Below are 11 films that contain gallium with their ionisation energy, minimum direct gap, mean nearest-neighbour distance and electron affinity. All values were calculated with LDA using GPAW.

| crystal | crystal structure | film | ionisation energy (eV) | minimum direct gap (eV) | mean nearest-neighbour distance (Å) | electron affinity (eV) |
|---|---|---|---|---|---|---|
| AlGaSbAs(11-20) | P3m1 | 6.2 Å | 5.271 | 0.864 | 2.4680 | 4.9 |
| GaCu2BSe4(100) | I-4 | 5.3 Å | 5.568 | 0.903 | 2.1241 | 5.0 |
| Ga2SbAs(110) | – | 8 Å, Sb at the surface | 4.694 | 0.911 | 2.4567 | 4.2 |
| GaInSb2(11-20) | P3m1 | 4.4 Å | 5.253 | 1.212 | 2.6143 | 4.0 |
| GaAs(110) | – | 8 Å, As at the surface | 5.240 | 1.240 | 2.4273 | 4.2 |
| GaAlAs2(010) | Cm | 11.9 Å | 5.411 | 1.499 | 2.4177 | 4.1 |
| Ga2InAs3(100) | Imm2 | 4.1 Å | 5.356 | 1.630 | 2.4205 | 3.9 |
| AlGaInAs3(11-20) | P3m1 | 4.1 Å | 5.529 | 1.722 | 2.4190 | 3.9 |
| GaAuTe2(11-20) | P3m1 | 4.4 Å | 5.538 | 1.783 | 2.5677 | 4.1 |
| GaP(11-20) | wurtzite | 3.8 Å | 5.994 | 1.923 | 2.2848 | 4.1 |
| RbGaF4(100) | I-4m2 | 3.7 Å | 7.992 | 4.596 | 2.0334 | 3.5 |

At 2.6143 Å, the mean nearest-neighbour distance of GaInSb2(11-20) is the largest mean nearest-neighbour distance here. The smallest mean nearest-neighbour distance is that of RbGaF4(100), at 2.0334 Å. The ionisation energy and the mean nearest-neighbour distance mostly move in opposite directions, so a higher ionisation energy usually means a smaller mean nearest-neighbour distance.

Not every pair fits. The ionisation energy of GaAuTe2(11-20) is higher than that of GaAs(110) (5.538 eV against 5.240 eV), and still the mean nearest-neighbour distance of GaAuTe2(11-20) is larger (2.5677 Å against 2.4273 Å). The same happens with GaInSb2(11-20) and Ga2SbAs(110): GaInSb2(11-20) has the higher ionisation energy, 5.253 eV versus 4.694 eV, while its mean nearest-neighbour distance is larger, 2.6143 Å versus 2.4567 Å. GaCu2BSe4(100) and GaAuTe2(11-20) nearly match in ionisation energy (5.568 eV and 5.538 eV), while their values of mean nearest-neighbour distance, 2.1241 Å and 2.5677 Å, are clearly apart.